Table of lattice parameter a, maximum zone-centre phonon frequency without LO shift and elastic constant C44, crystals with the rock-salt structure

Calculations with PBE in VASP were carried out for 10 crystals with the rock-salt structure. The table gives the resulting lattice parameter a, maximum zone-centre phonon frequency without LO shift and elastic constant C44.

<table>
<tr><th>crystal</th><th>a (Å)</th><th>max. phonon at Γ, no LO shift (cm⁻¹)</th><th>C44 (GPa)</th></tr>
<tr><td>CdSe</td><td>5.74</td><td>82.3</td><td>24.5</td></tr>
<tr><td>BaTe</td><td>7.09</td><td>88.6</td><td>11.3</td></tr>
<tr><td>BaSe</td><td>6.68</td><td>100.5</td><td>15.8</td></tr>
<tr><td>NaI</td><td>6.53</td><td>102.2</td><td>7.0</td></tr>
<tr><td>SrTe</td><td>6.72</td><td>110.9</td><td>14.7</td></tr>
<tr><td>CaTe</td><td>6.40</td><td>150.2</td><td>18.5</td></tr>
<tr><td>YSe</td><td>5.77</td><td>199.5</td><td>12.7</td></tr>
<tr><td>LaS</td><td>5.88</td><td>252.5</td><td>23.5</td></tr>
<tr><td>ScP</td><td>5.32</td><td>301.6</td><td>49.6</td></tr>
<tr><td>SiC</td><td>4.06</td><td>387.6</td><td>298.0</td></tr>
</table>

- There is a general tendency for the elastic constant C44 to be lower in crystals whose lattice parameter a is larger.
- The tendency does not hold for BaSe and YSe. Although the lattice parameter a of BaSe is larger (6.68 Å, compared with 5.77 Å), its elastic constant C44 of 15.8 GPa is higher than the 12.7 GPa of YSe.
- The elastic constant C44 decreases monotonically in the series CaTe 18.5 GPa, SrTe 14.7 GPa, BaTe 11.3 GPa, in which one element descends through its group.
- The highest elastic constant C44 in the table belongs to SiC, at 298.0 GPa. The lowest belongs to NaI, at 7.0 GPa.